# Crystals of space group Ama2 that contain sulfur: lattice parameter a, formation energy and lattice parameter b

Calculated lattice parameter a, formation energy and lattice parameter b are given for 14 crystals of space group Ama2 that contain sulfur, using PET-MAD-S 1.6 as implemented in UPET 0.3.1.

<table>
<tr><th>crystal</th><th>a (Å)</th><th>formation energy (eV/atom)</th><th>b (Å)</th></tr>
<tr><td>Ag2GePbS4</td><td>7.5219</td><td>-0.301</td><td>7.446</td></tr>
<tr><td>CdAg2SnSe2S2</td><td>8.4402</td><td>-0.338</td><td>8.333</td></tr>
<tr><td>ZnCu2PbS4</td><td>7.6902</td><td>-0.449</td><td>8.092</td></tr>
<tr><td>Cu2ZnSnS4</td><td>7.6714</td><td>-0.513</td><td>7.758</td></tr>
<tr><td>SnPb2S4</td><td>9.8111</td><td>-0.595</td><td>10.322</td></tr>
<tr><td>AlGaAg2S4</td><td>7.8960</td><td>-0.691</td><td>8.127</td></tr>
<tr><td>In2CdS4</td><td>8.0944</td><td>-0.780</td><td>8.100</td></tr>
<tr><td>Ga2CdS4</td><td>7.7755</td><td>-0.824</td><td>7.832</td></tr>
<tr><td>GaInCdS4</td><td>8.1846</td><td>-0.826</td><td>8.181</td></tr>
<tr><td>ZnGa2S4</td><td>7.5115</td><td>-0.908</td><td>7.510</td></tr>
<tr><td>Mg2AlAgS4</td><td>7.8846</td><td>-1.276</td><td>7.851</td></tr>
<tr><td>Ca2SnS4</td><td>9.7402</td><td>-1.572</td><td>10.107</td></tr>
<tr><td>Sr2SnS4</td><td>10.0530</td><td>-1.665</td><td>10.387</td></tr>
<tr><td>Ba2SnS4</td><td>10.4275</td><td>-1.725</td><td>10.827</td></tr>
</table>

We find the smallest lattice parameter b for Ag2GePbS4, 7.446 Å, and the largest for Ba2SnS4, 10.827 Å. Where the lattice parameter b is larger, the lattice parameter a is usually larger too. For ZnCu2PbS4 and Ga2CdS4, the trend is reversed: 8.092 Å against 7.832 Å in lattice parameter b, but 7.6902 Å against 7.7755 Å in lattice parameter a, so the lattice parameter a of ZnCu2PbS4 is smaller. The series Ca2SnS4 10.107 Å, Sr2SnS4 10.387 Å, Ba2SnS4 10.827 Å shows lattice parameter b growing with every step down the group. Among the 6 crystals that contain tin, the mean lattice parameter b is 9.622 Å. For all others it is 7.892 Å.